For 11 films that contain phosphorus, the band gap and ionisation energy were calculated with r2SCAN using VASP 6.6.1. The results are collected in the following table. Prior to these calculations, all structures had been relaxed using PBEsol.

| crystal | crystal structure | film | band gap (eV) | ionisation energy (eV) |
|---|---|---|---|---|
| K4HgP2(11-20) | R-3m | 14.0 Å | 0.9 | 2.82 |
| In3Sb2P(010) | Imm2 | 20.1 Å | 0.6 | 4.76 |
| Al2B2PN3(010) | Cm | 4.0 Å | 1.0 | 5.19 |
| B3PN2(11-20) | P3m1 | 5.5 Å | 1.4 | 5.39 |
| GaP(110) | zinc blende | 5.8 Å | 0.6 | 5.60 |
| Al2In3P5(100) | I-4m2 | 4.0 Å | 2.0 | 5.63 |
| BP(110) | zinc blende | 19.2 Å | 0.6 | 5.67 |
| Al5As2P3(11-20) | R3m | 5.9 Å | 0.6 | 5.69 |
| Al3In2P5(11-20) | R3m | 6.0 Å | 0.8 | 5.73 |
| Al3As2P(100) | I-4m2 | 7.9 Å | 1.5 | 5.74 |
| Al2Ga3P5(11-20) | R3m | 5.8 Å | 0.7 | 5.74 |

Comparing the ionisation energy with the band gap across the table reveals no clear pattern. Taking the 6 crystals that contain aluminium as a group gives a mean ionisation energy of 5.62 eV, compared with 4.85 eV for the rest of the table.